### Calculated bulk modulus, Young's modulus, maximum zone-centre phonon frequency without LO shift and Poisson's ratio of crystals that contain germanium

In the table that follows, 15 crystals that contain germanium are listed together with their bulk modulus, Young's modulus, maximum zone-centre phonon frequency without LO shift and Poisson's ratio. These values were not measured but calculated, with PET-MAD-S 1.6 in UPET.

```
crystal	bulk modulus (GPa)	Young's modulus (GPa)	max. phonon at Γ, no LO shift (cm⁻¹)	Poisson's ratio
GeSn5N8 (R-3m)	187.80	269.68	774	0.261
TaNb3Si3Ge (Pm)	166.39	182.41	427	0.317
Ge5PbC6 (P3m1)	162.73	294.73	758	0.198
HfNbGe2 (P4/mmm)	141.35	144.39	254	0.330
GeSn2N4 (P2_1/m)	137.91	115.64	844	0.360
CdGeN2 (R3m)	127.45	136.30	847	0.322
HfSiGe (Fdd2)	117.39	201.14	315	0.214
Ti2VGe6 (C222)	117.38	206.86	292	0.206
HfTiGe2 (Pmma)	114.34	99.49	268	0.355
GeSn2N4 (I-42d)	110.98	157.94	787	0.263
Si5Ge2Sn5 (Pmm2)	59.71	81.89	423	0.271
Ga5GePb2 (P3m1)	49.36	41.60	286	0.359
TlAgGeF6 (F-43m)	49.28	29.23	607	0.401
GeSn2Te2Se (P3m1)	27.62	44.69	163	0.230
CsNaGeBr6 (F-43m)	14.65	16.73	210	0.310
```

Among the crystals of the table, GeSn5N8 had the highest bulk modulus, at 187.80 GPa, and CsNaGeBr6 the lowest, at 14.65 GPa. Where the bulk modulus was higher, the Young's modulus was mostly higher too. One exception was HfNbGe2: its bulk modulus was higher than that of Ti2VGe6 (141.35 GPa against 117.38 GPa), yet its Young's modulus, 144.39 GPa, was lower than the 206.86 GPa of Ti2VGe6.